### Table of formation energy, mean nearest-neighbour distance and density for crystals of four elements

Each row is one of 8 crystals of four elements. The columns give the formation energy, mean nearest-neighbour distance and density. These are calculated values, obtained with r2SCAN in VASP 6.6.1.

```
crystal	structure	formation energy (eV/atom)	mean nearest-neighbour distance (Å)	density (g/cm³)
Ge6Te3Se2S	C2/m	-0.0501	2.821	5.85
Mg2Hg3Te4Se	Imm2	-0.5352	2.753	6.13
Cd4TeSe2S	P1	-0.6991	2.624	5.40
CsCdN3O6	R3	-0.7254	1.532	3.93
Mg2Zn2SeS3	P1	-1.2577	2.386	3.37
Sr2RuSnO6	I4/m	-2.2549	2.116	6.34
NaLaSn2O6	P4/mmm	-2.3572	2.175	6.22
La2TiRuO6	P4/mmm	-2.9720	2.102	7.04
```

- The highest formation energy belongs to Ge6Te3Se2S (−0.0501 eV/atom). The lowest formation energy belongs to La2TiRuO6 (−2.9720 eV/atom).
- In most cases, the mean nearest-neighbour distance is larger where the formation energy is higher. This is a tendency, not a rule.
- The trend does not hold for CsCdN3O6 and NaLaSn2O6. Formation energy: −0.7254 eV/atom for CsCdN3O6, −2.3572 eV/atom for NaLaSn2O6. Mean nearest-neighbour distance: 1.532 Å for CsCdN3O6, 2.175 Å for NaLaSn2O6. So CsCdN3O6 has the higher formation energy, but its mean nearest-neighbour distance is smaller.
- Mean formation energy: −0.4281 eV/atom for the 3 crystals that contain tellurium, −1.9134 eV/atom for the others.